Here you find 11 carbon-doped crystals. For each of them, the substitution energy, distance to the site's neighbours and change in volume per atom were calculated with SevenNet-l3i5 in SevenNet 0.13.0, and the table shows the results.

<table>
<tr><th>crystal</th><th>crystal structure</th><th>defect</th><th>substitution energy (eV)</th><th>mean distance to neighbours (Å)</th><th>change in volume (%)</th></tr>
<tr><td>NbO</td><td>Pm-3m</td><td>C-doped, cell of 24 atoms</td><td>4.22</td><td>2.1118</td><td>0.8</td></tr>
<tr><td>HfGe5N8</td><td>Pm</td><td>C-doped, cell of 28 atoms</td><td>2.26</td><td>1.8736</td><td>1.1</td></tr>
<tr><td>ZrN</td><td>rock salt</td><td>C-doped, cell of 32 atoms</td><td>1.36</td><td>2.2887</td><td>0.5</td></tr>
<tr><td>InAlN2</td><td>Cm</td><td>C-doped, cell of 36 atoms</td><td>3.28</td><td>2.0245</td><td>0.8</td></tr>
<tr><td>TaN</td><td>NiAs type</td><td>C-doped, −1.5% biaxial strain in the (0001) plane, cell of 36 atoms</td><td>1.87</td><td>2.2141</td><td>-0.1</td></tr>
<tr><td>Na2BrN</td><td>P-6m2</td><td>C-doped, cell of 32 atoms</td><td>-1.01</td><td>1.2057</td><td>4.2</td></tr>
<tr><td>Sc3InN4</td><td>Fmmm</td><td>C-doped, cell of 32 atoms</td><td>2.52</td><td>2.2768</td><td>0.4</td></tr>
<tr><td>Hf4InN3</td><td>P6_3/mmc</td><td>C-doped, cell of 48 atoms</td><td>1.15</td><td>2.2571</td><td>0.3</td></tr>
<tr><td>InN</td><td>wurtzite</td><td>C-doped, −1.5% biaxial strain in the (0001) plane, cell of 36 atoms</td><td>2.29</td><td>2.1318</td><td>0.1</td></tr>
<tr><td>Si3N4</td><td>P6_3/m</td><td>C-doped, cell of 42 atoms</td><td>3.70</td><td>1.8125</td><td>1.0</td></tr>
<tr><td>AlN</td><td>P6_3/mmc</td><td>C-doped, cell of 48 atoms</td><td>3.38</td><td>1.9563</td><td>0.8</td></tr>
</table>

Crystals with a larger distance to the site's neighbours tend to have a smaller change in volume per atom. C-doped ZrN and C-doped TaN go against this tendency. The distance to the site's neighbours is 2.2887 Å for C-doped ZrN and 2.2141 Å for C-doped TaN, so it is larger for C-doped ZrN, but the change in volume per atom of C-doped ZrN is larger: 0.5 % compared with -0.1 %. Of all crystals in the table, C-doped ZrN has the largest distance to the site's neighbours (2.2887 Å), and C-doped Na2BrN has the smallest distance to the site's neighbours (1.2057 Å).

We treat the defects as neutral and take the pure elements as the source and sink for the exchanged atoms.